# Computed surface energy, band gap, ionisation energy and electron affinity for films that contain lead

All values in the table were calculated with PBEsol in VASP and give the surface energy, band gap, ionisation energy and electron affinity of 7 films that contain lead.

```
crystal             crystal structure    film  surface energy (J/m²)  band gap (eV)  ionisation energy (eV)  electron affinity (eV)
Mg2Pb(111)               antifluorite   8.0 Å                    0.5          0.207                   3.534                     3.3
SnPbSeS(11-20)                    R3m   6.3 Å                    0.5          0.298                   4.285                     4.0
Cd2Pb3Te2S3(11-20)                R3m   6.3 Å                    0.4          0.309                   4.603                     4.3
PbTe(001)                   rock salt  19.3 Å                    0.2          0.919                   4.643                     3.7
PbBr2(100)                     rutile  10.6 Å                    0.1          2.463                   6.517                     4.1
PbSbAsO6(11-20)                  P312   5.1 Å                    0.7          2.809                   6.721                     3.9
Sn3PbO8(100)                     Cmmm  10.2 Å                    1.1          0.531                   7.293                     6.8
```

The ionisation energy ranges from 3.534 eV for Mg2Pb(111) to 7.293 eV for Sn3PbO8(100). Where the ionisation energy is higher, the band gap is mostly larger as well. Against this tendency, Sn3PbO8(100) has a higher ionisation energy than PbBr2(100) (7.293 eV and 6.517 eV) and still a smaller band gap (0.531 eV and 2.463 eV).